# Crystals that contain oxygen: calculated minimum direct gaps

The table lists 18 crystals that contain oxygen with their minimum direct gaps, calculated with HSE06 in the unnamed plane-wave code. A relaxation with PBE preceded these calculations and fixed the structures. The mean atomic mass is not a result of the calculations. It follows from the formula.

| crystal | structure | minimum direct gap (eV) | mean atomic mass (u) |
|---|---|---|---|
| KLaSn2O6 | Pmm2 | 3.2 | 51.14 |
| ZrTiPb2O6 | P4mm | 3.9 | 64.95 |
| KLaTi2O6 | Pmm2 | 4.0 | 36.97 |
| SrZrO3 | I4/mcm | 5.2 | 45.37 |
| BaCaSn2O6 | P4/mmm | 2.6 | 51.08 |
| ZrTi3O8 | C222 | 3.7 | 30.23 |
| ScTaPb2O6 | Amm2 | 4.0 | 73.63 |
| BaCdSeO | Pm | 1.2 | 86.18 |
| ZrHfO4 | I4_1md | 5.4 | 55.62 |
| TiWO5 | I4mm | 2.0 | 44.53 |
| GaInO3 | R3c | 3.1 | 46.51 |
| Sr2ZrTiO6 | P4/mmm | 3.7 | 41.03 |
| Sr2ZrHfO6 | P4/mmm | 5.3 | 54.09 |
| SrTiO3 | cubic perovskite | 3.6 | 36.70 |
| HfGeO4 | Pmmn | 3.2 | 52.52 |
| LaB3O6 | C2 | 6.9 | 26.73 |
| Ti2SnPb3O9 | P4mm | 3.5 | 65.34 |
| VSn2SbO6 | Amm2 | 2.2 | 50.61 |

Knowing the mean atomic mass of a crystal in this table says little about its minimum direct gap. A mean minimum direct gap of 4.5 eV holds for the 6 crystals that contain zirconium, against 3.3 eV for the rest.